This data set lists the elastic constant C44, Young's modulus and density of 8 crystals of four elements, all calculated with SevenNet-0 in SevenNet 0.13.0.

| crystal | C44 (GPa) | Young's modulus (GPa) | density (g/cm³) |
|---|---|---|---|
| Cs2ScInF6 (Fm-3m) | 7 | 31 | 4.27 |
| Mg2HgTe2Se (P3m1) | 11 | 32 | 4.93 |
| ZnAg2GeS4 (I-42m) | 19 | 43 | 4.52 |
| YGa2InN4 (P-42m) | 59 | 125 | 5.73 |
| CaNb2PbO6 (P4/mmm) | 30 | 145 | 6.51 |
| ScAl2InO6 (P-3m1) | 112 | 222 | 4.70 |
| Hf2SiGeO8 (I-4m2) | 80 | 234 | 7.09 |
| LuScAl2O6 (P4/mmm) | 74 | 270 | 6.23 |

Looking at the Young's modulus and the density side by side, the two tend to increase together: a higher Young's modulus mostly comes with a higher density. One departure from this trend is ScAl2InO6: its Young's modulus of 222 GPa is higher than that of YGa2InN4 (125 GPa), yet its density, 4.70 g/cm³, is lower than the 5.73 g/cm³ of YGa2InN4. Taken together, the 4 crystals in the table that contain oxygen reach a mean density of 6.13 g/cm³, while the others average 4.86 g/cm³.

It should be kept in mind that calculations like these cannot tell whether all of the crystals can be made, and some of them have so far existed only on paper.